This table gives calculated values of the work function and density of states near the Fermi level for 8 films with (010) faces that contain silicon. The calculations used r2SCAN and were carried out in VASP. The atomic positions and cell shapes were taken from earlier relaxations carried out with PBEsol.

| crystal | crystal structure | film | work function (eV) | DOS within 0.2 eV of the Fermi level (states/eV per atom) |
|---|---|---|---|---|
| ZrPtSi2(010) | Pmc2_1 | 13.9 Å | 3.00 | 0.60 |
| TiPtSi2(010) | Pmn2_1 | 5.5 Å | 4.14 | 0.60 |
| NbW2MoSi8(010) | Cmmm | 7.9 Å | 4.50 | 0.44 |
| PdSi(010) | Pnma | 3.4 Å | 4.61 | 0.43 |
| PdPtSi2(010) | P2_1/m | 5.3 Å | 4.77 | 0.37 |
| NiPdSi2(010) | Pmn2_1 | 16.1 Å | 4.85 | 0.38 |
| SiC(010) | Cm | 7.4 Å | 5.10 | 0.35 |
| MoSi2C3(010) | Imm2 | 9.6 Å | 5.25 | 0.32 |

Among the crystals in the table, MoSi2C3(010) has the largest work function, at 5.25 eV, and ZrPtSi2(010) has the smallest work function, at 3.00 eV. A higher density of states near the Fermi level is, for the most part, accompanied by a smaller work function. A counterexample is provided by NiPdSi2(010) and PdPtSi2(010). With a density of states near the Fermi level of 0.38 states/eV per atom, NiPdSi2(010) exceeds the 0.37 states/eV per atom of PdPtSi2(010) in this respect, yet its work function is larger: 4.85 eV, as opposed to 4.77 eV for PdPtSi2(010). Among the crystals in the table, 3 contain platinum. Their mean work function is 3.97 eV, compared with 4.86 eV for the remainder.